The table lists the band gap and volume per atom of 10 crystals that contain zinc, calculated with PBE+D3 in CP2K. The mean atomic mass followed directly from the chemical formula.

```
crystal            mean atomic mass (u)  band gap (eV)  volume per atom (Å³)
MgZnO2 (R-3m)                      30.4           2.39                   9.8
CaZnSn2O4 (I4mm)                   50.9           1.57                  18.3
Zn4Se3S (Amm2)                     66.3           1.34                  22.0
MgZn3O4 (Cm)                       35.6           1.24                  12.3
MgZn3Te4 (Cm)                      91.4           1.22                  30.0
Zn3CdSeS3 (Amm2)                   60.5           1.06                  21.8
ZnCdTe2 (P-4m2)                   108.2           0.89                  32.0
ZnO (rock salt)                    40.7           0.77                  10.0
ZnO (zinc blende)                  40.7           0.64                  12.3
LaZn2 (Imma)                       89.9           0.00                  21.6
```

At the top of the range in volume per atom stood ZnCdTe2 with 32.0 Å³, and at the bottom MgZnO2 with 9.8 Å³. A larger volume per atom tended to go with a higher mean atomic mass. MgZn3O4 and ZnO (rock salt) went against this. MgZn3O4 had the larger volume per atom, 12.3 Å³ against 10.0 Å³, but its mean atomic mass, 35.6 u, was lower than the 40.7 u of ZnO (rock salt). Averaged over the 5 crystals that contain oxygen, the volume per atom was 12.5 Å³, compared with 25.5 Å³ for the others.